Calculations with PBEsol, carried out in VASP, provided the defect formation energy and density of states near the Fermi level of the 8 nickel vacancies in crystals that contain phosphorus given in the table.

```
crystal  crystal structure                                                     defect  defect formation energy (eV)  DOS within 0.4 eV of the Fermi level (states/eV per atom)
CaNi2P2             I4/mmm                               Ni vacancy, cell of 24 atoms                         1.161                                                        0.5
BaNi2P4             I4/mmm                               Ni vacancy, cell of 27 atoms                         1.718                                                        0.4
MnNiP                P-62m                               Ni vacancy, cell of 26 atoms                         1.169                                                        0.7
Ni2AsP                C2/m  Ni vacancy (next to 2 As, 2 Ni and 4 P), cell of 31 atoms                         1.051                                                        0.5
FeNiP                P-62m                               Ni vacancy, cell of 26 atoms                         0.875                                                        0.7
NiAsP               Pca2_1                               Ni vacancy, cell of 23 atoms                         3.581                                                        0.4
NiP3                  Im-3                               Ni vacancy, cell of 31 atoms                         2.892                                                        0.4
Ni2P                 P-62m                 Ni vacancy (4-fold site), cell of 26 atoms                         1.027                                                        0.5
```

With 3.581 eV, the Ni vacancy in NiAsP has the highest defect formation energy of all crystals in the table, whereas the defect formation energy of the Ni vacancy in FeNiP is lowest, at 0.875 eV. Where the density of states near the Fermi level is higher, the defect formation energy is mostly lower. This trend is not followed by the Ni vacancy in MnNiP and the Ni vacancy in Ni2P. For the Ni vacancy in MnNiP, the density of states near the Fermi level is 0.7 states/eV per atom and the defect formation energy is 1.169 eV, while for the Ni vacancy in Ni2P they are 0.5 states/eV per atom and 1.027 eV. Thus the density of states near the Fermi level of the Ni vacancy in MnNiP is higher, but its defect formation energy is higher. Neutral defects were assumed throughout. The energies correspond to atoms being exchanged with the pure elements.